The table below lists the minimum direct gaps I have calculated so far for 9 crystals that contain tin, using HSE06 in VASP. For the structures I used geometries previously relaxed with PBE. Mean atomic masses follow from the formulas alone. They are not output of the calculations.

| crystal | structure | mean atomic mass (u) | minimum direct gap (eV) |
|---|---|---|---|
| K2SnBr6 | P4/mnc | 75 | 2.6 |
| CaZr2SnO6 | P4/mmm | 44 | 3.8 |
| SnPbSe2 | R-3m | 121 | 0.4 |
| K2SnCl6 | P4/mnc | 46 | 4.0 |
| ScAuSn | half-Heusler | 120 | 1.7 |
| Ti2Sn3O10 | Cmm2 | 41 | 3.5 |
| Cd3SnSe2S2 | P3m1 | 85 | 1.7 |
| Mg2GeSnO6 | R3 | 34 | 4.8 |
| Ba2SnO4 | I4/mmm | 65 | 4.2 |

On the whole, a smaller minimum direct gap is mostly found in the crystals whose mean atomic mass is higher. I note an exception in Ba2SnO4 compared with Ti2Sn3O10: its mean atomic mass is higher (65 u versus 41 u), while its minimum direct gap is larger (4.2 eV versus 3.5 eV). Among the crystals that contain oxygen, 4 in all, the minimum direct gap averages 4.1 eV, against 2.1 eV for the others.